Tabulated Young's modulus and bulk modulus for crystals that contain cadmium

Here we turn to 12 crystals that contain cadmium. Their Young's modulus and bulk modulus, as listed in the table, come from calculations with MACE-MPA-0 performed in MACE 0.3.16.

\begin{tabular}{lrr}
\hline
crystal & Young's modulus (GPa) & bulk modulus (GPa) \\
\hline
Mn2ZnCdSe4 (Pm) & 40.4 & 44.9 \\
HfCd4SiO8 (P2/m) & 125.7 & 138.6 \\
Cd2Hg3Te3Se2 (Cm) & 36.0 & 35.8 \\
MgZnCd2Hg2Te6 (C2) & 36.6 & 35.8 \\
La2CdSiO6 (R-3) & 107.4 & 139.8 \\
ZnCd2Se3 (P3m1) & 40.8 & 43.6 \\
ZnCd3Si2Ge2O12 (P1) & 264.2 & 199.9 \\
Li2CdSi2Sn (R3m) & 59.0 & 46.3 \\
HfCd2Cu4SnS8 (Amm2) & 53.6 & 62.3 \\
Mn5CdS (P4/mmm) & 98.4 & 85.9 \\
Zn3CdO4 (Cm) & 85.7 & 113.5 \\
MgZnCd2S4 (P3m1) & 48.3 & 54.6 \\
\hline
\end{tabular}

Of the crystals listed, ZnCd3Si2Ge2O12 has the highest Young's modulus, at 264.2 GPa, and Cd2Hg3Te3Se2 the lowest, at 36.0 GPa. The table shows a general tendency for the bulk modulus to rise with the Young's modulus, even if individual crystals depart from it. A comparison of HfCd4SiO8 with La2CdSiO6 runs the other way. With 125.7 GPa against 107.4 GPa, the Young's modulus of HfCd4SiO8 is higher, while its bulk modulus, 138.6 GPa against 139.8 GPa, is lower.